# Computed values of effective hole mass and band gap for crystals of three elements

The following table gives 9 crystals of three elements together with their effective hole mass and band gap, as obtained from PBE calculations run in GPAW. Keep in mind that a different method, LDA, was used to relax the crystal structures before these calculations were done. Unlike the other columns, the mean atomic mass needs no calculation of this kind, since it is fixed by the formula.

| crystal | hole mass (mₑ) | mean atomic mass (u) | band gap (eV) |
|---|---|---|---|
| GaAlSb2 (F-43m) | 0.10 | 85 | 0.5 |
| MgHgS2 (R3m) | 0.31 | 72 | 0.9 |
| Zn4SeS3 (P3m1) | 0.39 | 55 | 1.8 |
| InBN2 (P3m1) | 0.40 | 38 | 0.9 |
| K3NaGa6 (I4mm) | 0.56 | 56 | 0.5 |
| ScAlO3 (cubic perovskite) | 0.64 | 24 | 1.5 |
| RbLaO2 (R-3m) | 1.16 | 64 | 3.4 |
| KLaO2 (R-3m) | 1.57 | 53 | 3.8 |
| Sr3P2O8 (R-3m) | 1.94 | 35 | 6.0 |

The effective hole mass ranges from 0.10 mₑ for GaAlSb2 up to 1.94 mₑ for Sr3P2O8. As a rule, though not without exceptions, the crystals whose band gap is larger also have a larger effective hole mass.

MgHgS2 and K3NaGa6 are an example that does not fit. Although the band gap of MgHgS2 is larger (0.9 eV, versus 0.5 eV for K3NaGa6), its effective hole mass is smaller (0.31 mₑ, versus 0.56 mₑ). Averaged over the 4 crystals that contain oxygen, the effective hole mass is 1.33 mₑ. For the remaining crystals the average is 0.35 mₑ.